We consider 9 crystals of space group P4mm that contain phosphorus. Their volume per atom, formation energy and maximum zone-centre phonon frequency without LO shift were calculated with UPET 0.3.1 at the PET-OMat-S level and are listed below.

```
crystal     volume per atom (Å³)  formation energy (eV/atom)  max. phonon at Γ, no LO shift (cm⁻¹)
Ru4GeP                     14.30                       -0.11                                 422.8
NbCrW2P2                   14.53                       -0.26                                 350.3
Ba2Pd4Si3P                 20.21                       -0.67                                 343.3
Na2Re2AsP                  19.03                       -0.14                                 326.6
Zn2CdAsP                   21.73                       -0.01                                 240.3
Zn2HgAsP                   22.44                        0.08                                 230.9
MgZn2SbP                   22.41                       -0.08                                 222.1
Hf2Ge2PI                   20.08                       -0.53                                 221.2
Zn2PbAsP                   24.18                       -0.04                                 215.6
```

The volume per atom ranges from 14.30 Å³ for Ru4GeP to 24.18 Å³ for Zn2PbAsP. The volume per atom and the maximum zone-centre phonon frequency without LO shift tend to move in opposite directions: where the volume per atom is larger, the maximum zone-centre phonon frequency without LO shift is usually lower. Compare Zn2CdAsP with Hf2Ge2PI. The volume per atom is larger for Zn2CdAsP (21.73 Å³, against 20.08 Å³), while the maximum zone-centre phonon frequency without LO shift of Zn2CdAsP is higher (240.3 cm⁻¹, against 221.2 cm⁻¹). With volume per atom values of 20.21 Å³ and 20.08 Å³, Ba2Pd4Si3P and Hf2Ge2PI are close in this respect. Their maximum zone-centre phonon frequencies without LO shift, 343.3 cm⁻¹ and 221.2 cm⁻¹, are not.